### Films that contain zirconium: calculated work function and mean nearest-neighbour distance

I calculated the work function and mean nearest-neighbour distance of 10 films that contain zirconium with r2SCAN in the unnamed plane-wave code and list the results in the table below.

```
crystal           crystal structure                     film  work function (eV)  mean nearest-neighbour distance (Å)
Zr2Ta3C5(110)                     –   8 Å, Zr at the surface                 3.1                                2.060
ZrWC2(11-20)                  P-6m2                    6.2 Å                 3.7                                2.089
ZrHfNbN3(010)                  Imm2                    4.5 Å                 2.6                                2.201
ZrN(10-10)                        –   8 Å, Zr at the surface                 3.6                                2.228
Zr3RuW2Si2C(010)                  –   12 Å, C at the surface                 3.5                                2.405
Zr2S(11-20)               CdI2 type                   14.1 Å                 3.3                                2.557
Zr4SeS3(10-10)                    –  12 Å, Se at the surface                 3.9                                2.584
ZrPtSn(110)            half-Heusler                    6.8 Å                 4.2                                2.703
ZrAl3(100)                   I4/mmm                    8.0 Å                 4.3                                2.821
Zr3AlIn2(110)                P4/mmm                    6.5 Å                 3.9                                3.026
```

A larger work function mostly goes along with a larger mean nearest-neighbour distance in this set. Compare ZrWC2(11-20) and Zr2S(11-20). The work function of ZrWC2(11-20) is larger (3.7 eV against 3.3 eV), but its mean nearest-neighbour distance is smaller (2.089 Å against 2.557 Å), contrary to the tendency. In terms of work function, ZrAl3(100) (4.3 eV) and ZrHfNbN3(010) (2.6 eV) mark the two ends of the set.